**Table of band gaps for crystals of space group P3m1 that contain carbon**

This table covers 8 crystals of space group P3m1 that contain carbon. Listed are band gaps, calculated at the PBE level with CP2K. Geometries come from an earlier relaxation with r2SCAN. The mean atomic mass column is derived from the formula and was not calculated.

```
crystal     band gap (eV)  mean atomic mass (u)
HfMo5CN5            0.000                    62
TiNb3Mo2C3          0.000                    62
TaV5CN5             0.000                    43
TaW5CN5             0.000                    99
ZrSiC2              0.888                    36
TiSiC2              0.951                    25
HfSiC2              1.018                    58
TiSi5C6             1.037                    22
```

Mean atomic mass and band gap tend to move in opposite directions: where mean atomic mass is higher, band gap is usually smaller. Compare HfSiC2 and ZrSiC2: HfSiC2 has the higher mean atomic mass (58 u, 36 u), yet its band gap of 1.018 eV is larger than that of ZrSiC2, 0.888 eV.

These calculations do not show whether all of these crystals can be made. Some exist only on paper.